The table lists electronic permittivity and band gap for 11 crystals of two elements. All values were calculated with LDA in Quantum ESPRESSO 7.5. The structures used here come from a prior relaxation with PBEsol.

```json
[
  {"crystal": "ZnO (rock salt)", "electronic relative permittivity": 5.396, "band gap (eV)": 0.91},
  {"crystal": "BP (zinc blende)", "electronic relative permittivity": 9.203, "band gap (eV)": 1.17},
  {"crystal": "GaP (zinc blende)", "electronic relative permittivity": 10.891, "band gap (eV)": 1.43},
  {"crystal": "AlP (zinc blende)", "electronic relative permittivity": 8.406, "band gap (eV)": 1.45},
  {"crystal": "BaH2 (P6_3/mmc)", "electronic relative permittivity": 5.509, "band gap (eV)": 1.51},
  {"crystal": "GeC (zinc blende)", "electronic relative permittivity": 7.900, "band gap (eV)": 1.59},
  {"crystal": "CsH (rock salt)", "electronic relative permittivity": 3.394, "band gap (eV)": 1.88},
  {"crystal": "LiBr (wurtzite)", "electronic relative permittivity": 2.865, "band gap (eV)": 4.63},
  {"crystal": "KCl (rock salt)", "electronic relative permittivity": 2.421, "band gap (eV)": 4.81},
  {"crystal": "SiO2 (P3_121)", "electronic relative permittivity": 2.497, "band gap (eV)": 5.60},
  {"crystal": "LiCl (rock salt)", "electronic relative permittivity": 3.101, "band gap (eV)": 6.21}
]
```

As a rule, the band gap is smaller in crystals whose electronic permittivity is higher. Compare AlP with ZnO. The electronic permittivity is 8.406 for AlP and 5.396 for ZnO, so it is higher for AlP. The band gap is 1.45 eV for AlP and 0.91 eV for ZnO, which is larger for AlP. The electronic permittivity ranges from 2.421 for KCl to 10.891 for GaP. Going down the group in the series BP 9.203, AlP 8.406, GaP 10.891, the electronic permittivity goes up at some steps and down at others.